**Results for crystals of space group Imm2 that contain arsenic: mean nearest-neighbour distance and band gap**

This table collects mean nearest-neighbour distance and band gap for 8 crystals of space group Imm2 that contain arsenic, all obtained from PBE calculations in the unnamed plane-wave code.

| crystal | mean nearest-neighbour distance (Å) | band gap (eV) |
|---|---|---|
| Al5AsP4 | 2.3925 | 1.5 |
| Ga5AsP4 | 2.3919 | 1.2 |
| Al3SbAs2 | 2.5134 | 1.1 |
| In5AsP4 | 2.5885 | 0.2 |
| AlGa6InSb6As2 | 2.6252 | 0.0 |
| GaIn4As5 | 2.6034 | 0.0 |
| GaIn2SbAs2 | 2.5904 | 0.0 |
| Ga2SbAs3 | 2.5533 | 0.0 |

For Al5AsP4 1.5 eV, Ga5AsP4 1.2 eV, In5AsP4 0.2 eV, where one element moves down its group, each step lowers the band gap. Most crystals with a larger mean nearest-neighbour distance show a smaller band gap. The tendency does not hold for Al5AsP4 and Ga5AsP4. Although Al5AsP4 has the larger mean nearest-neighbour distance, 2.3925 Å against 2.3919 Å, its band gap of 1.5 eV is larger than the 1.2 eV of Ga5AsP4.

Expect the PBE band gaps to be lower than measured ones, as is usual for this method.